## Calculated maximum shift of a host atom and defect formation energy of point defects in crystals that contain antimony

Calculated with PBEsol in VASP, the maximum shift of a host atom and defect formation energy of 12 point defects in crystals that contain antimony are set out below.

| crystal | crystal structure | defect | max. shift of a host atom (Å) | defect formation energy (eV) |
|---|---|---|---|---|
| Sb2Te3 | Immm | Sb vacancy (site 2 of 2), cell of 29 atoms | 0.10 | 0.0 |
| Cr2CoNiSb2 | R3m | Co vacancy, cell of 23 atoms | 0.12 | 0.8 |
| Hf2GaSb3 | P-4m2 | B interstitial, cell of 25 atoms | 0.29 | 1.3 |
| Al4Sb3P | P-43m | Al interstitial, cell of 33 atoms | 0.20 | 1.4 |
| AlInSbP | P-4m2 | In-on-Sb antisite, cell of 32 atoms | 0.12 | 1.5 |
| SrCuSb | P6_3/mmc | Cu interstitial, cell of 25 atoms | 0.60 | 1.6 |
| Al2In4Sb3As3 | Cm | Sb vacancy (next to 4 In), cell of 23 atoms | 0.87 | 1.6 |
| Al2SbP | R3m | P-on-Al antisite (next to 1 P and 3 Sb), cell of 28 atoms | 0.24 | 1.7 |
| GaIn2Sb3 | P3m1 | Ga vacancy, cell of 23 atoms | 0.91 | 2.0 |
| Al4Sb3As | P-43m | As interstitial, cell of 33 atoms | 1.29 | 2.2 |
| Al3GaSb4 | P-43m | Al vacancy, cell of 31 atoms | 0.37 | 2.5 |
| RuSb2 | Pnnm | Sb vacancy, cell of 23 atoms | 0.29 | 3.4 |

Of the crystals listed, the As interstitial in Al4Sb3As has the largest maximum shift of a host atom (1.29 Å) and the Sb vacancy in Sb2Te3 the smallest maximum shift of a host atom (0.10 Å). The maximum shifts of a host atom and defect formation energies broadly rise together: crystals with a larger maximum shift of a host atom mostly show a higher defect formation energy. One departure from the tendency involves the Sb vacancy in Al2In4Sb3As3 and the Sb vacancy in RuSb2. Although the Sb vacancy in Al2In4Sb3As3 has the larger maximum shift of a host atom of the two, at 0.87 Å against 0.29 Å, its defect formation energy of 1.6 eV is lower than the 3.4 eV of the Sb vacancy in RuSb2. Another exception is found for the B interstitial in Hf2GaSb3 and the In-on-Sb antisite in AlInSbP. Of the two, the B interstitial in Hf2GaSb3 has the larger maximum shift of a host atom, at 0.29 Å against 0.12 Å, but its defect formation energy (1.3 eV) is lower than that of the In-on-Sb antisite in AlInSbP (1.5 eV). The mean maximum shift of a host atom is 0.19 Å for the 3 crystals that contain phosphorus and 0.54 Å for the remainder. The defects are neutral, and their energies are for atoms exchanged with the pure elements.